This table collects calculated values for 14 crystals of space group P4mm. The properties shown are mean nearest-neighbour distance and Fermi velocity, and every value comes from PBEsol calculations in VASP.

| crystal | mean nearest-neighbour distance (Å) | mean Fermi velocity (×10⁵ m/s) |
|---|---|---|
| HfFeCoNi | 2.50 | 2.229 |
| NiCu2Ir | 2.51 | 2.785 |
| TiAlNiIr | 2.55 | 3.375 |
| NbCuPtRu | 2.64 | 3.514 |
| TaNbW2 | 2.76 | 7.230 |
| AlNiCuAg | 2.50 | 7.013 |
| FeNiHgPb | 2.73 | 2.757 |
| CrInCoCu | 2.52 | 2.313 |
| CoPtSi2 | 2.34 | 3.559 |
| TiTaCuRu | 2.63 | 2.837 |
| CoPtSiGe | 2.36 | 3.358 |
| NbAlPtRu | 2.61 | 3.915 |
| Nb2CuAg | 2.73 | 3.536 |
| PrScZnAg | 2.91 | 1.043 |

- In this table, the mean nearest-neighbour distance and the Fermi velocity do not seem to be related in any clear way.
- On average, the Fermi velocity is 4.768 ×10⁵ m/s for the 3 crystals that contain aluminium and 3.196 ×10⁵ m/s for all the others.
- AlNiCuAg and CrInCoCu have nearly the same mean nearest-neighbour distance, 2.50 Å and 2.52 Å, but their Fermi velocity differs clearly: 7.013 ×10⁵ m/s against 2.313 ×10⁵ m/s.
- Among these crystals, the Fermi velocity is highest for TaNbW2, where it reaches 7.230 ×10⁵ m/s. It is lowest for PrScZnAg, at 1.043 ×10⁵ m/s.